Scandium-doped crystals: calculated distance to the site's neighbours, change in volume per atom and maximum gap near the Fermi level

Consider the 14 scandium-doped crystals in the table below, whose distance to the site's neighbours, change in volume per atom and maximum gap near the Fermi level have been obtained from r2SCAN calculations run in the unnamed plane-wave code.

```
crystal     crystal structure                      defect  mean distance to neighbours (Å)  change in volume (%)  max. gap near the Fermi level (eV)
BaLaAlS4               P2_1/m  Sc-doped, cell of 28 atoms                            2.698                 −1.69                               2.175
PbTe                rock salt  Sc-doped, cell of 32 atoms                            3.033                 −1.30                               1.227
PbS                 rock salt  Sc-doped, cell of 54 atoms                            2.674                 −1.07                               0.860
YTaO4                    P2/c  Sc-doped, cell of 24 atoms                            2.343                 −0.86                               4.615
Y2O3                    P-3m1  Sc-doped, cell of 45 atoms                            2.353                 −0.75                               4.627
La2O3                   P-3m1  Sc-doped, cell of 45 atoms                            2.556                 −0.73                               4.211
Cu2ZnSnSe4                I-4  Sc-doped, cell of 40 atoms                            2.575                 −0.24                               0.318
ZrSO                   P4/nmm  Sc-doped, cell of 24 atoms                            2.167                 −0.02                               1.377
ZrHf2TiO8                 I-4  Sc-doped, cell of 24 atoms                            2.234                  0.15                               3.795
Zn3Al2Se6                  R3  Sc-doped, cell of 44 atoms                            2.654                  0.66                               2.333
AlN               zinc blende  Sc-doped, cell of 54 atoms                            2.036                  1.33                               3.892
TiO2                 I4_1/amd  Sc-doped, cell of 30 atoms                            2.067                  1.80                               2.651
GaP               zinc blende  Sc-doped, cell of 32 atoms                            2.521                  1.84                               1.739
LiNbO3                    R3c  Sc-doped, cell of 40 atoms                            2.123                  2.10                               3.571
```

The change in volume per atom ranges from −1.69 % for Sc-doped BaLaAlS4 up to 2.10 % for Sc-doped LiNbO3. There is a general tendency for the distance to the site's neighbours to be smaller in crystals whose change in volume per atom is larger, even if not every pair follows it. A case that runs against it is Sc-doped Zn3Al2Se6, whose change in volume per atom of 0.66 % exceeds the −0.86 % of Sc-doped YTaO4, while its distance to the site's neighbours of 2.654 Å is larger than the value for Sc-doped YTaO4, 2.343 Å. Once more the tendency fails for Sc-doped GaP and Sc-doped ZrSO. Of the two, Sc-doped GaP shows the larger change in volume per atom, 1.84 % against −0.02 %, but Sc-doped GaP's distance to the site's neighbours of 2.521 Å is larger than the value of 2.167 Å obtained for Sc-doped ZrSO. Averaging the change in volume per atom over the 3 crystals that contain sulfur gives −0.93 %, compared with 0.36 % for the rest.